The mean nearest-neighbour distance and surface energy of 9 films that contain cadmium follow, all computed in UPET with PET-MAD-S 1.6.

```
crystal,crystal structure,film,mean nearest-neighbour distance (Å),surface energy (J/m²)
HfCd(110),P4/nmm,6.4 Å,3.01,1.669
LiCd(111),Fd-3m,7.8 Å,2.76,0.701
CdAu(11-20),WC type,6.1 Å,2.75,0.600
Cd3Se2S(11-20),P-3m1,7.9 Å,2.57,0.567
CaCdF4(101),P4/mmm,9.5 Å,2.32,0.499
MgCdSe2(11-20),P3m1,8.6 Å,2.55,0.412
CdSe(110),zinc blende,8.8 Å,2.60,0.354
Cd2HgSeS2(010),Cm,8.3 Å,2.51,0.339
Cd3TeSeS(010),Cm,8.7 Å,2.57,0.330
```

As a rule, where the surface energy is higher, the mean nearest-neighbour distance is larger too. Not every pair follows the rule. The surface energy of CaCdF4(101) is higher than that of Cd3TeSeS(010), 0.499 J/m² against 0.330 J/m², yet its mean nearest-neighbour distance, 2.32 Å, is smaller than that of Cd3TeSeS(010), 2.57 Å. The 5 crystals that contain selenium have a mean surface energy of 0.400 J/m², the rest 0.867 J/m². The highest surface energy belongs to HfCd(110) (1.669 J/m²), the lowest to Cd3TeSeS(010) (0.330 J/m²).